Table of layer spacing, energy above the bulk and minimum direct gap for sheets that contain sulfur

The table lists the layer spacing, energy above the bulk and minimum direct gap of 8 sheets that contain sulfur. All values were calculated with PBE+D3 in SIESTA 5.4.2.

| crystal | form | layer spacing (Å) | energy above the bulk (J/m²) | minimum direct gap (eV) |
|---|---|---|---|---|
| LaBiS2O | 2 layers | 14.024 | 0.75 | 0.7 |
| Sb2TeSeS | 2 layers | 9.585 | 0.52 | 0.4 |
| Sb4SeS5 | 3 layers | 9.278 | 0.35 | 0.2 |
| Sb2S3 | 3 layers | 9.108 | 0.39 | 0.4 |
| Ga2In2Se3S | 2 layers | 8.208 | 0.31 | 1.1 |
| GaS | 4 layers | 7.773 | 0.35 | 1.8 |
| SiS2 | 2 layers | 6.117 | 0.30 | 3.2 |
| Sn4Se3S5 | 2 layers | 5.967 | 0.38 | 1.0 |

The table shows an inverse link. A larger minimum direct gap mostly comes with a smaller layer spacing. LaBiS2O and Sb4SeS5 go against this tendency. The minimum direct gap of LaBiS2O is larger, 0.7 eV against 0.2 eV. Yet its layer spacing is larger, 14.024 Å against 9.278 Å. The layer spacing ranges from 5.967 Å for Sn4Se3S5 to 14.024 Å for LaBiS2O.